## Calculated distance to the site's neighbours, density of states near the Fermi level and maximum atomic spin moment of point defects in crystals that contain cobalt

For 11 point defects in crystals that contain cobalt, the distance to the site's neighbours, density of states near the Fermi level and maximum atomic spin moment were calculated with r2SCAN. The program used was VASP 6.6.1. The table below shows the results.

```
crystal     crystal structure                                             defect  mean distance to neighbours (Å)  DOS within 0.4 eV of the Fermi level (states/eV per atom)  max. spin moment of an atom (μB)
Ba2CoWO6                Fm-3m                         Cr-doped, cell of 40 atoms                            2.045                                                      0.192                              2.75
MnCo2Si               Heusler                         Ge-doped, cell of 32 atoms                            2.452                                                      0.314                              3.20
FeCo2Ge               Heusler                                             25% Ni                            2.458                                                      0.452                              3.08
CoCu2                  I4/mmm                                             25% Fe                            2.525                                                      0.612                              2.97
CoNi3B2                  Fmm2                                           16.7% Fe                            2.460                                                      0.682                              2.62
HfCo2             cubic Laves                         Fe-doped, cell of 24 atoms                            2.422                                                      0.752                              2.45
FeCo3Ni3Pt               P4mm  16.7% Cu, −1.5% biaxial strain in the (001) plane                            2.515                                                      0.793                              3.01
BeCo                CsCl type                         Cu-doped, cell of 32 atoms                            2.311                                                      0.818                              0.79
Co2NiCu                  Pmm2                                             25% Pt                            2.544                                                      0.877                              1.95
Co3Ni3Pt2                P4mm                                           16.7% Zn                            2.619                                                      0.903                              2.06
Fe3Co5Pd2                P3m1                                           16.7% Al                            2.596                                                      0.909                              2.99
```

- Co3Ni3Pt2 with 16.7% Zn has the largest distance to the site's neighbours, 2.619 Å. Cr-doped Ba2CoWO6 has the smallest, 2.045 Å.
- In general, the density of states near the Fermi level is higher where the distance to the site's neighbours is larger, although there are exceptions.
- The tendency does not hold for CoCu2 with 25% Fe and Cu-doped BeCo. For CoCu2 with 25% Fe, the distance to the site's neighbours is 2.525 Å and the density of states near the Fermi level is 0.612 states/eV per atom. For Cu-doped BeCo, they are 2.311 Å and 0.818 states/eV per atom. So CoCu2 with 25% Fe has the larger distance to the site's neighbours but the lower density of states near the Fermi level.
- FeCo2Ge with 25% Ni and Fe-doped HfCo2 break the tendency too. The distance to the site's neighbours of FeCo2Ge with 25% Ni is larger, at 2.458 Å compared with 2.422 Å for Fe-doped HfCo2, but its density of states near the Fermi level is lower, at 0.452 states/eV per atom compared with 0.752 states/eV per atom.
- The distance to the site's neighbours of Ge-doped MnCo2Si is 2.452 Å and that of CoNi3B2 with 16.7% Fe is 2.460 Å, almost the same. Their densities of states near the Fermi level, 0.314 states/eV per atom and 0.682 states/eV per atom, differ clearly.